The table lists density and mean nearest-neighbour distance for 16 crystals of space group C2/m that contain platinum, calculated with PET-OMat-S in UPET. The mean atomic mass column follows directly from each formula and was not calculated.

| crystal | density (g/cm³) | mean atomic mass (u) | mean nearest-neighbour distance (Å) |
|---|---|---|---|
| TiPt2SnS8 | 5.224 | 67.77 | 2.4292 |
| ZrPt2SnS8 | 5.320 | 71.38 | 2.4463 |
| HfPt2SnS8 | 5.886 | 78.65 | 2.4437 |
| Co3PtSi8 | 6.048 | 49.71 | 2.3262 |
| Al3Pt | 7.362 | 69.01 | 2.5827 |
| Co2NiPtGe8 | 8.211 | 79.39 | 2.4589 |
| FeCo3Ni3Pt | 10.749 | 75.48 | 2.5356 |
| Fe3Ni2Pt | 10.932 | 80.00 | 2.5253 |
| Ni7Pt | 10.963 | 75.74 | 2.4969 |
| Co2NiPt | 12.618 | 92.91 | 2.5187 |
| Ni3Pt2 | 14.582 | 113.25 | 2.5748 |
| Pt4SiGe | 14.856 | 146.84 | 2.4771 |
| FePt | 16.049 | 125.46 | 2.5460 |
| FePt3 | 18.406 | 160.27 | 2.6798 |
| AgPt4 | 18.515 | 177.64 | 2.7801 |
| Au5Pt | 18.688 | 196.66 | 2.8853 |

The largest mean nearest-neighbour distance is found for Au5Pt and the smallest mean nearest-neighbour distance for Co3PtSi8, at 2.8853 Å and 2.3262 Å. Where the mean nearest-neighbour distance is larger, the density is mostly higher as well. One exception is Al3Pt compared with Pt4SiGe: its mean nearest-neighbour distance is larger (2.5827 Å against 2.4771 Å), but its density is lower (7.362 g/cm³ against 14.856 g/cm³). Co2NiPtGe8 and Pt4SiGe have nearly the same mean nearest-neighbour distance (2.4589 Å and 2.4771 Å) but clearly different density (8.211 g/cm³ and 14.856 g/cm³). The series TiPt2SnS8 2.4292 Å, ZrPt2SnS8 2.4463 Å, HfPt2SnS8 2.4437 Å varies one element down a group, and the mean nearest-neighbour distance rises at some steps and falls at others.